**Worked example: density of states near the Fermi level and work function of films that contain zirconium**

Consider 8 films that contain zirconium. For each of them, density of states near the Fermi level and work function were calculated with PBEsol, using CP2K, and the results are collected in the table. All geometries come from an earlier relaxation with PBE.

| crystal | crystal structure | film | DOS within 0.2 eV of the Fermi level (states/eV per atom) | work function (eV) |
|---|---|---|---|---|
| ZrHfNiP(010) | P2_1/m | 5.4 Å | 1.1 | 3.737 |
| ZrIr3(111) | Cu3Au type | 9.2 Å | 1.1 | 5.038 |
| ZrHf2TiSi4(100) | – | 11 Å, Ti at the surface | 0.6 | 4.123 |
| ZrHfSi2(100) | – | 11 Å, Zr at the surface | 0.5 | 3.790 |
| Zr3Ti2N5(100) | C2/m | 7.1 Å | 0.5 | 2.884 |
| ZrTiSi2Ge2(110) | F222 | 4.4 Å | 0.5 | 3.844 |
| ScZrHf2Si4(100) | – | 11 Å, Sc at the surface | 0.5 | 3.688 |
| Zr2HfN3(100) | C2/m | 20.6 Å | 0.3 | 2.493 |

If the rows are compared pairwise, the one with the higher density of states near the Fermi level usually also has the larger work function. ZrHfNiP(010) runs against this trend. Its density of states near the Fermi level is higher than that of ZrTiSi2Ge2(110) (1.1 states/eV per atom against 0.5 states/eV per atom), yet its work function is smaller (3.737 eV against 3.844 eV). Reading down the column, ZrIr3(111) has the largest work function, 5.038 eV, and Zr2HfN3(100) the smallest, 2.493 eV.